Maximum atomic spin moment and gap between filled and empty levels of point defects in crystals that contain magnesium

Below are 10 point defects in crystals that contain magnesium with their maximum atomic spin moment and gap between filled and empty levels. All values were calculated with PBE using Quantum ESPRESSO.

```
crystal,crystal structure,defect,max. spin moment of an atom (μB),gap between filled and empty levels (eV)
MgCr2O4,I4_1/amd,"Cr-on-Mg antisite, cell of 28 atoms",2.787,0.0
MgSO4,Cmcm,25% Cu,0.646,0.1
Mg5Zn2O7,C2/m,10% Cu,0.601,0.3
MgAl2O4,R3m,"N-doped, cell of 28 atoms",0.552,0.0
MgZnO2,Cm,5.56% N,0.544,0.5
MgHgF4,Cmmm,"S-doped, −0.8% biaxial strain in the (100) plane, cell of 24 atoms",0.495,0.4
Mg2NbAlO6,R3,25% Au,0.425,0.0
MgO,wurtzite,"Mg vacancy, +2.25% biaxial strain in the (0001) plane, cell of 35 atoms",0.386,0.0
MgHfN2,I-42d,"Ga-doped, cell of 32 atoms",0.136,0.0
MgSiN2,Pna2_1,12.5% O,0.086,0.2
```

Sorting by gap between filled and empty levels does not bring the maximum atomic spin moment into any clear order.